Computed density, band gap and formation energy of crystals of space group C2/c that contain oxygen

We look at 13 crystals of space group C2/c that contain oxygen in this table. The density, band gap and formation energy were calculated with PBEsol, using VASP 6.6.1.

| crystal | density (g/cm³) | band gap (eV) | formation energy (eV/atom) |
|---|---|---|---|
| TaBiO4 | 9.6 | 3.003 | -2.30 |
| AlAuO3 | 8.0 | 1.280 | -1.43 |
| Zr3HfO8 | 7.3 | 4.080 | -3.57 |
| CaPb2O5 | 7.2 | 0.449 | -1.40 |
| GdNbO4 | 7.0 | 3.297 | -3.26 |
| NbAg3O4 | 6.7 | 0.937 | -1.19 |
| VAg3O4 | 6.5 | 0.806 | -1.14 |
| NbVO4 | 5.9 | 0.000 | -2.55 |
| RbSbO2 | 4.8 | 2.118 | -1.58 |
| HfSiO4 | 4.0 | 4.329 | -3.06 |
| NaGaSi2O6 | 3.8 | 4.377 | -2.55 |
| MgTiO3 | 3.5 | 3.503 | -2.99 |
| Al2Si2O7 | 3.2 | 5.102 | -2.99 |

In most cases a higher formation energy goes with a smaller band gap. NaGaSi2O6 and GdNbO4 break the pattern. NaGaSi2O6 has the higher formation energy, at -2.55 eV/atom against -3.26 eV/atom. Its band gap, 4.377 eV, is larger than the 3.297 eV of GdNbO4. Among the crystals that contain silicon, 3 in all, the mean band gap is 4.603 eV. Among the others it is 1.947 eV.